For 8 crystals of space group P3m1, I give the band gaps below. These are calculated values, obtained with r2SCAN+D3(BJ) as implemented in VASP 6.6.1. I used structures that had already been relaxed with r2SCAN. The mean atomic mass is not a calculated result. It follows directly from the formula.

```
crystal     mean atomic mass (u)  band gap (eV)
Zn4TeSe2S                  72.39           0.87
SiSn7                     107.38           0.00
AlGa2InAs4                 72.62           0.69
AgSn                      113.29           0.00
Al2SbP                     51.67           0.73
SiPb7                     184.81           0.00
LuZnCuAs2                  90.75           0.26
GaInSbP                    84.32           0.00
```

On the whole, a higher mean atomic mass mostly comes with a smaller band gap here. Compare Zn4TeSe2S with Al2SbP: Zn4TeSe2S has the higher mean atomic mass (72.39 u versus 51.67 u), but a band gap (0.87 eV) that is larger than that of Al2SbP (0.73 eV).